### Elastic constant C12, elastic constant C11 and transverse speed of sound across crystals that contain selenium

Here are 11 crystals that contain selenium with their elastic constant C12, elastic constant C11 and transverse speed of sound. These values come from PET-OMat-S calculations run in UPET.

| crystal | structure | C12 (GPa) | C11 (GPa) | transverse speed of sound (km/s) |
|---|---|---|---|---|
| Zn2HgTe2Se | P3m1 | 28.92 | 62.6 | 1.27 |
| Hg5TeSe2S2 | I-4m2 | 22.68 | 66.6 | 1.38 |
| BeAg2SnSe4 | I-4 | 43.78 | 68.0 | 1.79 |
| RbBiSe2 | R-3m | 14.79 | 58.7 | 1.79 |
| LiSnTeSe | R3m | 27.84 | 63.9 | 1.88 |
| ZnHgSeS | P4/mmm | 43.65 | 102.8 | 1.90 |
| KNaLi2Se2 | P4mm | 7.73 | 53.6 | 2.16 |
| ZnSe | rock salt | 54.34 | 125.2 | 2.31 |
| ZnAlSbSe | R3m | 30.45 | 84.2 | 2.41 |
| Zn5SeS4 | R3m | 48.52 | 113.1 | 2.77 |
| Ga2SiSe | I-42d | 40.68 | 87.0 | 2.85 |

In this set, ZnSe has the highest elastic constant C12, 54.34 GPa, and KNaLi2Se2 the lowest, 7.73 GPa. As a rough rule, crystals with a higher elastic constant C11 here also tend to have a higher elastic constant C12, though not in every case. Hg5TeSe2S2 and Zn2HgTe2Se go against the trend. The elastic constant C11 is higher for Hg5TeSe2S2 (66.6 GPa versus 62.6 GPa), but the elastic constant C12 of Hg5TeSe2S2 (22.68 GPa) is lower than that of Zn2HgTe2Se (28.92 GPa). If you take the 5 entries that contain zinc, their elastic constant C12 averages 41.18 GPa. For the others the average is 26.25 GPa.